## A table of point defects in crystals that contain nickel and their distance to the site's neighbours and substitution energy

Below are calculated distance to the site's neighbours and substitution energy for 8 point defects in crystals that contain nickel. The calculations used MACE-MPA-0 and ran in MACE.

```
crystal    crystal structure                      defect  mean distance to neighbours (Å)  substitution energy (eV)
FeNi3             Cu3Au type  Hf-doped, cell of 32 atoms                           2.5961                     −1.05
Fe3Ni20B6              Fm-3m  Pt-doped, cell of 29 atoms                           2.1966                      0.02
HfNi2            cubic Laves  Pd-doped, cell of 24 atoms                           2.5327                      0.03
In2Ni3S2                R-3m  Cd-doped, cell of 28 atoms                           2.8236                      0.16
NiSe               NiAs type  Co-doped, cell of 32 atoms                           2.5119                      0.18
Ni3PdSi4                  Pm  Fe-doped, cell of 32 atoms                           2.5152                      0.26
TaAlNiAg               F-43m  Au-doped, cell of 32 atoms                           2.8054                      0.40
Co3NiSi8                C2/m  As-doped, cell of 36 atoms                           2.3557                      0.97
```

As-doped Co3NiSi8 has the highest substitution energy in the table, at 0.97 eV. Hf-doped FeNi3 has the lowest, at −1.05 eV. The substitution energy and the distance to the site's neighbours show no clear link in this table.